### Screening of crystals of space group P6_3/mcm: elastic constant C12 and elastic constant C13

For each of 10 crystals of space group P6_3/mcm, the elastic constant C12 and elastic constant C13 given in the table were obtained from PET-OMAD-S calculations carried out with UPET 0.3.1.

| crystal | C12 (GPa) | C13 (GPa) |
|---|---|---|
| Ca5Bi3 | 20.35 | 16.0 |
| Sr6GaAs5 | 14.64 | 16.7 |
| Sr6GaP5 | 17.43 | 21.6 |
| Y5Bi3 | 45.46 | 27.1 |
| Hf3Ti2Si3 | 118.88 | 46.1 |
| Ti2Nb3Si3 | 155.95 | 70.7 |
| Zr3Nb2Al3 | 94.73 | 72.5 |
| Ta5P6 | 66.11 | 74.0 |
| Hf3Nb2Al3 | 103.04 | 77.0 |
| Ta5C6 | 121.74 | 173.3 |

- For most pairs of crystals in the table, the one with the higher elastic constant C13 also has the higher elastic constant C12.
- An exception is Ta5P6. Its elastic constant C13 (74.0 GPa) is higher than that of Hf3Ti2Si3 (46.1 GPa), yet its elastic constant C12, 66.11 GPa, is lower than the 118.88 GPa of Hf3Ti2Si3.
- Of all entries, Ta5C6 has the highest elastic constant C13 and Ca5Bi3 the lowest elastic constant C13, at 173.3 GPa and 16.0 GPa respectively.